This table gives calculated values of maximum atomic spin moments for 7 crystals that contain cobalt. The calculations were done with LDA in VASP 6.6.1. A separate method, PBE, was used to relax the crystal structures before these calculations were run. The mean atomic mass in the table is not a result of the calculations. It follows directly from the chemical formula.

| crystal | mean atomic mass (u) | max. spin moment of an atom (μB) |
|---|---|---|
| Co3Cu5 (P2/m) | 62 | 1.62 |
| FeCo9 (Amm2) | 59 | 2.30 |
| MnFe2CoNi2 (P2/m) | 57 | 3.03 |
| CoRuSiGe (P2_1) | 65 | 0.48 |
| FeCoB (Fmmm) | 42 | 1.67 |
| FeCo3S8 (R-3) | 41 | 0.70 |
| Ga3Fe3Co4Ni2 (P-3m1) | 61 | 2.66 |

If you compare the mean atomic mass with the maximum atomic spin moment, you will not find any clear pattern here. The maximum atomic spin moment ranges from 0.48 μB for CoRuSiGe up to 3.03 μB for MnFe2CoNi2.